### Density of states near the Fermi level and Fermi velocity of crystals that contain gallium

Calculations with LDA in FLEUR gave the density of states near the Fermi level and Fermi velocity of 12 crystals that contain gallium. The table below shows the results. The crystal structures had been relaxed with PBE before these calculations.

```
crystal   structure  DOS within 0.2 eV of the Fermi level (states/eV per atom)  mean Fermi velocity (×10⁵ m/s)
GaCuS2         P3m1                                                      0.156                            2.31
GaCo      CsCl type                                                      0.646                            2.66
HfGa        WC type                                                      1.069                            3.88
TaGa3        I4/mmm                                                      0.244                            4.38
Ga2CoAg        Amm2                                                      0.501                            5.20
GaNi      CsCl type                                                      0.456                            6.73
Ga2NiAg        Amm2                                                      0.426                            6.90
GaCuTeSe     P4/mmm                                                      0.453                            7.10
GaP       rock salt                                                      0.559                            8.28
GaP         WC type                                                      0.425                           10.19
Al2Ga          Immm                                                      0.403                           13.18
Al2Ga     CdI2 type                                                      0.376                           13.60
```

In this table, the Fermi velocity and the density of states near the Fermi level show no clear relation. Among these crystals, the density of states near the Fermi level is highest for HfGa and lowest for GaCuS2. The values are 1.069 states/eV per atom and 0.156 states/eV per atom.